This section reports volume per atom and basal-plane lattice thermal conductivity at 300 K of 7 crystals of four elements, computed with PET-OMAD-S in UPET 0.3.1. Unlike the other columns, the mean atomic mass is obtained from the formula and not computed.

```json
[
  {"crystal": "AlB2AsP2", "structure": "I-4m2", "volume per atom (Å³)": 14.945, "mean atomic mass (u)": 30.9, "basal-plane lattice thermal conductivity at 300 K (W/(m K))": 129.4},
  {"crystal": "MgZnCdS3", "structure": "P3m1", "volume per atom (Å³)": 22.109, "mean atomic mass (u)": 49.7, "basal-plane lattice thermal conductivity at 300 K (W/(m K))": 10.2},
  {"crystal": "Zn3CdSeS3", "structure": "P3m1", "volume per atom (Å³)": 21.250, "mean atomic mass (u)": 60.5, "basal-plane lattice thermal conductivity at 300 K (W/(m K))": 10.7},
  {"crystal": "Mg2AlAgSe4", "structure": "I-42m", "volume per atom (Å³)": 25.097, "mean atomic mass (u)": 62.4, "basal-plane lattice thermal conductivity at 300 K (W/(m K))": 2.5},
  {"crystal": "Zn3HgSeS3", "structure": "P3m1", "volume per atom (Å³)": 21.336, "mean atomic mass (u)": 71.5, "basal-plane lattice thermal conductivity at 300 K (W/(m K))": 3.7},
  {"crystal": "In2CuAsSe2", "structure": "I-4m2", "volume per atom (Å³)": 25.443, "mean atomic mass (u)": 87.7, "basal-plane lattice thermal conductivity at 300 K (W/(m K))": 8.1},
  {"crystal": "Mg2Cd2HgTe5", "structure": "R3m", "volume per atom (Å³)": 33.945, "mean atomic mass (u)": 111.2, "basal-plane lattice thermal conductivity at 300 K (W/(m K))": 2.0}
]
```

There is a tendency for the volume per atom to be smaller in crystals whose basal-plane lattice thermal conductivity at 300 K is higher, with some exceptions. MgZnCdS3 and Zn3HgSeS3 do not follow this tendency. MgZnCdS3 has the higher basal-plane lattice thermal conductivity at 300 K (10.2 W/(m K) against 3.7 W/(m K)), but its volume per atom (22.109 Å³) is larger than that of Zn3HgSeS3 (21.336 Å³). A mean basal-plane lattice thermal conductivity at 300 K of 6.2 W/(m K) is found for the 4 crystals that contain selenium, and one of 47.2 W/(m K) for the rest.